# Point defects in crystals that contain molybdenum: maximum shift of a host atom, outward shift of the neighbours, defect formation energy and density of states near the Fermi level

The table below lists the maximum shift of a host atom, outward shift of the neighbours, defect formation energy and density of states near the Fermi level of 9 point defects in crystals that contain molybdenum, all calculated with PBEsol in Quantum ESPRESSO 7.5.

| crystal | crystal structure | defect | max. shift of a host atom (Å) | mean outward shift of neighbours (Å) | defect formation energy (eV) | DOS within 0.4 eV of the Fermi level (states/eV per atom) |
|---|---|---|---|---|---|---|
| WMo2Ge6 | C2/m | Mo-on-Ge antisite (next to 5 Ge and 5 Mo), cell of 27 atoms | 0.10 | 0.0 | 2.3 | 0.3 |
| WMo3N4 | P-6m2 | Mo vacancy (site 1 of 2), cell of 31 atoms | 0.17 | 0.0 | 1.3 | 0.4 |
| TaMoN2 | P-6m2 | Mo-on-Ta antisite, cell of 36 atoms | 0.02 | 0.0 | 1.2 | 0.4 |
| MoP | WC type | Mo-on-P antisite, +2.4% biaxial strain in the (0001) plane, cell of 36 atoms | 0.29 | 0.1 | 6.0 | 0.5 |
| HfMo2 | cubic Laves | Mo-on-Hf antisite, cell of 24 atoms | 0.02 | 0.0 | 1.1 | 0.7 |
| NbMo | Cmmm | Nb-on-Mo antisite, −1.5% biaxial strain in the (100) plane, cell of 32 atoms | 0.03 | 0.0 | 0.0 | 0.7 |
| Ti2NiMo | Heusler | Ni vacancy, cell of 31 atoms | 0.03 | 0.0 | 3.0 | 0.7 |
| TaMo | R-3m | Mo vacancy (next to 6 Mo and 2 Ta), cell of 31 atoms | 0.08 | 0.0 | 4.1 | 0.8 |
| YNbMo4 | F-43m | Mo vacancy, cell of 23 atoms | 0.16 | −0.1 | 3.1 | 0.9 |

In most cases a higher defect formation energy goes with a larger maximum shift of a host atom. The Mo vacancy in TaMo and the Mo vacancy in WMo3N4 are a case where the tendency fails, since the Mo vacancy in TaMo has the higher defect formation energy (4.1 eV compared with 1.3 eV) but a maximum shift of a host atom that is smaller (0.08 Å compared with 0.17 Å).